Calculated with LDA in CP2K, the formation energy and band gap of 8 crystals of space group Fmm2 that contain boron are summarized in the following table. The column of mean atomic masses follows from the composition alone and required no calculation.

```
crystal  formation energy (eV/atom)  band gap (eV)  mean atomic mass (u)
AlB2P3                         0.16            0.0                 23.59
BP                             0.02            0.0                 20.89
Fe3CoB2                       -0.36            0.0                 41.35
B8SbN7                        -0.62            0.8                 19.14
B8AsN7                        -0.97            1.8                 16.22
B8PN7                         -1.11            2.0                 13.47
AlB2N3                        -1.21            2.3                 15.10
BN                            -1.57            3.3                 12.41
```

Across the table, formation energy and band gap broadly move in opposite directions. Averaged over the 5 crystals that contain nitrogen, the band gap is 2.0 eV. The remaining ones average 0.0 eV. Down the group, the band gap decreases monotonically (B8PN7 2.0 eV, B8AsN7 1.8 eV, B8SbN7 0.8 eV).